**Results for crystals that contain oxygen: onset of strong absorption and median optical transition energy**

The following table holds calculated values of the onset of strong absorption and median optical transition energy for 12 crystals that contain oxygen. The calculations were done with PBEsol (shifted to the HSE06 gap) in VASP 6.6.1.

| crystal | structure | onset of absorption above 10 per μm (eV) | median optical transition energy (eV) |
|---|---|---|---|
| ZrMo2O8 | C2/m | 4.53 | 7.75 |
| ZrWMoO8 | Cm | 4.61 | 7.99 |
| ZrW2O8 | C2/m | 4.90 | 8.38 |
| Lu2NbVO8 | C2 | 4.60 | 8.92 |
| LaAl2BiO6 | P-3m1 | 5.07 | 9.16 |
| LaGaO3 | cubic perovskite | 5.62 | 9.56 |
| LaLu2YO6 | Pmn2_1 | 6.61 | 10.49 |
| LaLu4Y3O12 | Pm | 6.68 | 10.51 |
| LuYO3 | Pnma | 6.96 | 10.54 |
| LaScAl2O6 | P-3m1 | 5.64 | 10.63 |
| LaLuO3 | Pnma | 6.81 | 10.75 |
| LaLuAl2O6 | P-3m1 | 6.16 | 11.65 |

The onset of strong absorption and the median optical transition energy broadly rise together: the crystals with a higher onset of strong absorption mostly have a higher median optical transition energy. This does not hold for LuYO3 and LaLuAl2O6. The onset of strong absorption of LuYO3 is higher (6.96 eV against 6.16 eV), but its median optical transition energy is lower, at 10.54 eV against 11.65 eV. The mean median optical transition energy is 8.04 eV among the 3 crystals that contain zirconium and 10.25 eV among the others.